Computed work function and density of states near the Fermi level for films with (001) faces

Using CP2K 2026.2 at the PBEsol level, I obtained the work function and density of states near the Fermi level for 7 films with (001) faces, as tabulated below. Before these calculations, I relaxed the crystal structures with a different method, LDA.

```
crystal       crystal structure                    film  work function (eV)  DOS within 0.2 eV of the Fermi level (states/eV per atom)
YTiO3(001)                 Pnma                  10.4 Å               3.062                                                      0.578
TiSi2(001)                 Fddd                   8.4 Å               3.894                                                      0.704
HfSi(001)                  Pnma                  10.3 Å               4.233                                                      0.600
AlRu(001)                 P2_13                   4.8 Å               4.443                                                      1.258
Ni2CuAg(001)                  –  8 Å, Ag at the surface               4.459                                                      1.020
TiSi(001)                  Pnma                   4.9 Å               4.533                                                      1.138
NiCu(001)                     –  8 Å, Cu at the surface               4.795                                                      1.256
```

I observe a tendency for the density of states near the Fermi level to increase along with the work function, with some exceptions. Compare TiSi(001) and AlRu(001). The work function of TiSi(001) is larger (4.533 eV against 4.443 eV), but its density of states near the Fermi level is lower (1.138 states/eV per atom against 1.258 states/eV per atom), contrary to the tendency.